Calculated shear modulus and lattice parameter a for crystals with the rock-salt structure

The table below lists the shear modulus and lattice parameter a of 9 crystals with the rock-salt structure, all calculated with MS2 in GPAW 26.7.0.

```
crystal	shear modulus (GPa)	a (Å)
NbC	219.70	4.463
ZnO	71.67	4.271
AgCl	6.81	5.540
CeS	51.09	5.646
MgO	130.67	4.212
GeS	51.64	5.380
NiO	88.21	4.189
PbTe	27.51	6.434
TaC	231.40	4.447
```

The highest shear modulus in the table belongs to TaC (231.40 GPa). The lowest belongs to AgCl (6.81 GPa). As a rule, a larger lattice parameter a tends to come with a lower shear modulus in this table, though not in every case.

A departure from this is found for TaC and NiO. Although the lattice parameter a of TaC is larger (4.447 Å versus 4.189 Å), its shear modulus is higher (231.40 GPa versus 88.21 GPa). The same kind of exception turns up again for NbC and ZnO. Here NbC has the larger lattice parameter a, 4.463 Å against 4.271 Å for ZnO, yet its shear modulus of 219.70 GPa is higher than the 71.67 GPa found for ZnO.